### Table of effective hole mass and minimum direct gap, crystals of space group I-4m2 that contain phosphorus

The table below lists effective hole mass and minimum direct gap for 13 crystals of space group I-4m2 that contain phosphorus, calculated with mBJ in VASP. All calculations use structures relaxed previously with PBEsol. The average atomic mass column is taken from the chemical formula, not computed.

\begin{tabular}{lrrr}
\hline
crystal & hole mass (mₑ) & minimum direct gap (eV) & mean atomic mass (u) \\
\hline
Al5As2P3 & 0.406 & 2.4 & 37.8 \\
Al2BP3 & 0.405 & 1.8 & 26.3 \\
Al2BAsP2 & 0.350 & 1.5 & 33.6 \\
AlB2AsP2 & 0.345 & 1.4 & 30.9 \\
Al2GaAsP2 & 0.336 & 2.5 & 43.4 \\
Al2InAsP2 & 0.332 & 2.5 & 50.9 \\
AlGa2P3 & 0.330 & 2.6 & 43.2 \\
Ga2BP3 & 0.307 & 1.4 & 40.5 \\
Al2InSbP2 & 0.295 & 1.6 & 58.7 \\
In2BP3 & 0.273 & 1.0 & 55.6 \\
AlIn2AsP2 & 0.271 & 1.8 & 65.6 \\
In3AsP2 & 0.204 & 1.2 & 80.2 \\
In3SbP2 & 0.170 & 0.7 & 88.0 \\
\hline
\end{tabular}

Effective hole mass and mean atomic mass run against each other here: a larger effective hole mass mostly comes with a lower mean atomic mass. Al5As2P3 and AlB2AsP2 do not fit the tendency. The effective hole mass of Al5As2P3 is larger (0.406 mₑ against 0.345 mₑ), while its mean atomic mass is higher (37.8 u against 30.9 u). Al2GaAsP2 and Ga2BP3 are another exception: Al2GaAsP2 has the larger effective hole mass (0.336 mₑ against 0.307 mₑ), yet its mean atomic mass is higher (43.4 u against 40.5 u). The substitution series Al2BP3 0.405 mₑ, Ga2BP3 0.307 mₑ, In2BP3 0.273 mₑ shows effective hole mass falling with every step down the group. The 9 crystals that contain aluminium have a mean effective hole mass of 0.341 mₑ, the rest a mean of 0.238 mₑ.